### Computed lattice parameter c and density of states near the Fermi level of selected crystals of the NiAs type

For 17 crystals of the NiAs type, the lattice parameter c and density of states near the Fermi level given here were calculated with r2SCAN, using GPAW.

```
crystal  c (Å)  DOS within 0.2 eV of the Fermi level (states/eV per atom)
AlP       5.73                                                       0.12
AlAs      5.91                                                       0.15
SiGe      5.86                                                       0.32
WP        6.43                                                       0.36
GaGe      5.67                                                       0.41
GaPb      5.36                                                       0.42
SbS       7.99                                                       0.44
PtSb      5.54                                                       0.45
PtPb      5.52                                                       0.46
MoN       5.66                                                       0.46
GeSn      6.79                                                       0.50
VN        5.28                                                       0.51
NbAs      6.92                                                       0.53
CoAs      4.99                                                       0.59
YTe       7.53                                                       0.60
CoTe      5.31                                                       0.69
KS        9.21                                                       1.13
```

Of all entries, AlP has the lowest density of states near the Fermi level at 0.12 states/eV per atom, and KS the highest at 1.13 states/eV per atom. No clear connection between the lattice parameter c and the density of states near the Fermi level can be seen among these crystals.